The minimum direct gaps of 14 crystals of four elements in this table come from LDA calculations in GPAW. Before these calculations, each structure was relaxed with r2SCAN+rVV10. The mean atomic mass follows directly from the composition and was not calculated.

| crystal | structure | mean atomic mass (u) | minimum direct gap (eV) |
|---|---|---|---|
| ScGe2SbS5 | P3m1 | 52.48 | 0.82 |
| LaNbPb2O6 | Pmm2 | 74.22 | 1.92 |
| Ba2TaBiO6 | Pmm2 | 76.06 | 2.27 |
| Ge4Te2SeS | Pm | 82.09 | 0.29 |
| TaPb2BiO6 | Pmm2 | 90.03 | 1.43 |
| W2Mo2Se7S | P3m1 | 95.37 | 0.72 |
| GeSnTeSe | Pmc2_1 | 99.48 | 0.56 |
| Ge2Sn2Te3Se | Pm | 105.56 | 0.46 |
| CdPbSeS | R3m | 107.66 | 1.14 |
| GeSb2Te3Se | Pm | 111.13 | 0.32 |
| W2Mo2Te5Se3 | P3m1 | 119.54 | 0.74 |
| Ge2BiSb3Te8 | Pm | 124.31 | 0.31 |
| GeBiSb3Te7 | P3m1 | 128.34 | 0.28 |
| Pb8Te3Se4S | Pm | 149.27 | 0.22 |

Crystals with a larger minimum direct gap mostly have a lower mean atomic mass. The trend fails for W2Mo2Te5Se3 against Ge4Te2SeS. Minimum direct gap: 0.74 eV and 0.29 eV. Mean atomic mass: 119.54 u and 82.09 u. So W2Mo2Te5Se3 has the larger minimum direct gap, yet its mean atomic mass is higher. CdPbSeS and W2Mo2Se7S likewise go against the tendency. The minimum direct gap of CdPbSeS is larger (1.14 eV against 0.72 eV), and still its mean atomic mass is higher (107.66 u against 95.37 u).